### Computed maximum atomic spin moments across crystals that contain oxygen

The maximum atomic spin moments of 13 crystals that contain oxygen were computed in SIESTA at the RPBE level and are listed here. The crystal structures were relaxed beforehand with PBEsol. No calculation enters the mean atomic mass, which the formula alone fixes.

```json
[
  {"crystal": "CrHO2 (Cm)", "max. spin moment of an atom (μB)": 2.7, "mean atomic mass (u)": 21.25},
  {"crystal": "LiMn2O4 (spinel)", "max. spin moment of an atom (μB)": 2.3, "mean atomic mass (u)": 25.83},
  {"crystal": "VCr2O6 (P4_2/mnm)", "max. spin moment of an atom (μB)": 2.2, "mean atomic mass (u)": 27.88},
  {"crystal": "Mn5O8 (C2/m)", "max. spin moment of an atom (μB)": 4.1, "mean atomic mass (u)": 30.98},
  {"crystal": "Li4TaCo3O8 (R-3m)", "max. spin moment of an atom (μB)": 2.7, "mean atomic mass (u)": 32.09},
  {"crystal": "VNiSbO6 (Cc)", "max. spin moment of an atom (μB)": 1.5, "mean atomic mass (u)": 36.38},
  {"crystal": "BaTi3O6 (P4/mmm)", "max. spin moment of an atom (μB)": 1.5, "mean atomic mass (u)": 37.69},
  {"crystal": "VRuO3 (R32)", "max. spin moment of an atom (μB)": 1.2, "mean atomic mass (u)": 40.00},
  {"crystal": "GaInCuO4 (R3m)", "max. spin moment of an atom (μB)": 0.0, "mean atomic mass (u)": 44.58},
  {"crystal": "Sr2NbRuO6 (I4/m)", "max. spin moment of an atom (μB)": 0.7, "mean atomic mass (u)": 46.52},
  {"crystal": "Sr2RuSnO6 (Fm-3m)", "max. spin moment of an atom (μB)": 1.3, "mean atomic mass (u)": 49.10},
  {"crystal": "Sr2RuBiO6 (Fm-3m)", "max. spin moment of an atom (μB)": 1.9, "mean atomic mass (u)": 58.13},
  {"crystal": "Hf2TiTaO8 (P2)", "max. spin moment of an atom (μB)": 0.7, "mean atomic mass (u)": 59.48}
]
```

Where the maximum atomic spin moment is larger, the mean atomic mass is usually lower. Compare Sr2RuBiO6 with VRuO3: the maximum atomic spin moment is 1.9 μB against 1.2 μB, while the mean atomic mass is 58.13 u against 40.00 u, so Sr2RuBiO6 has the higher mean atomic mass despite the larger maximum atomic spin moment. Of all entries, Mn5O8 reaches the largest maximum atomic spin moment (4.1 μB) and GaInCuO4 the smallest (0.0 μB).